The table lists the change in volume per atom and distance to the site's neighbours of 13 point defects in crystals that contain hafnium, all calculated with CHGNet 0.3.0 in the chgnet package.

```
crystal    crystal structure                                               defect  change in volume (%)  mean distance to neighbours (Å)
Hf2TiC3                P-3m1                           Mn-doped, cell of 24 atoms                  -1.5                            2.147
Hf3TiN4                 R-3m                                                25% C                   2.0                            2.276
HfTiCN                  R-3m                                              12.5% B                   0.7                            2.279
Zr2Hf2C3N               C2/m  12.5% Nb, +0.8% biaxial strain in the (10-10) plane                  -0.6                            2.299
ZrHf2TiO8                 Pm                                              12.5% N                   1.0                            2.443
HfNbCN                P4/mmm                                                25% P                   5.5                            2.449
HfGe                   P-3m1                                             5.56% As                  -1.8                            2.525
Hf3CN2                P6_322                                               25% Se                  10.7                            2.559
Hf4N3                 I4/mmm                                               25% Bi                   9.9                            2.561
Hf2Ti3CN4                R3m                                                25% S                  10.1                            2.617
HfTiSi4                 C2/m                                             6.25% Al                  -0.2                            2.740
Hf3Si2                P4/mbm                                             8.33% Zr                   0.4                            2.790
Hf2Cu                 I4/mmm    5.56% Zr, −0.8% biaxial strain in the (001) plane                   0.2                            3.044
```

Plot change in volume per atom against distance to the site's neighbours for this set and you get a scatter without an obvious trend. The change in volume per atom spans from HfGe with 5.56% As, at -1.8 %, to Hf3CN2 with 25% Se, at 10.7 %.